For 7 films with (010) faces, we report the ionisation energy, band gap and electron affinity as obtained from calculations with RPBE, run in VASP. The geometries come from an earlier relaxation with PBEsol and were kept as they were for the present calculations.

```
crystal         crystal structure    film  ionisation energy (eV)  band gap (eV)  electron affinity (eV)
ZnCdF4(010)                  Cmmm  14.0 Å                    7.87           2.88                     5.0
Ta3N5(010)                   Cmcm  10.2 Å                    5.98           1.35                     4.6
Nb2O5(010)                   Pmmn  12.9 Å                    5.63           1.28                     4.3
PtI2(010)                  P2_1/c  17.0 Å                    5.39           0.53                     4.9
Ba2LaTaO6(010)               C2/m  12.1 Å                    4.75           2.32                     2.4
Ge2SeS(010)                    Cm   5.8 Å                    4.56           0.57                     4.0
CaH2(010)                    Pnma   5.3 Å                    4.25           3.05                     1.2
```

- Looking at the ionisation energy and the electron affinity side by side, the two tend to increase together: a higher ionisation energy mostly comes with a larger electron affinity.
- An example that runs the other way is Ta3N5(010), whose ionisation energy of 5.98 eV is higher than the 5.39 eV of PtI2(010), while its electron affinity, 4.6 eV, is smaller than the 4.9 eV found for PtI2(010).
- Of all entries, ZnCdF4(010) has the highest ionisation energy, at 7.87 eV, while CaH2(010) has the lowest ionisation energy, at 4.25 eV.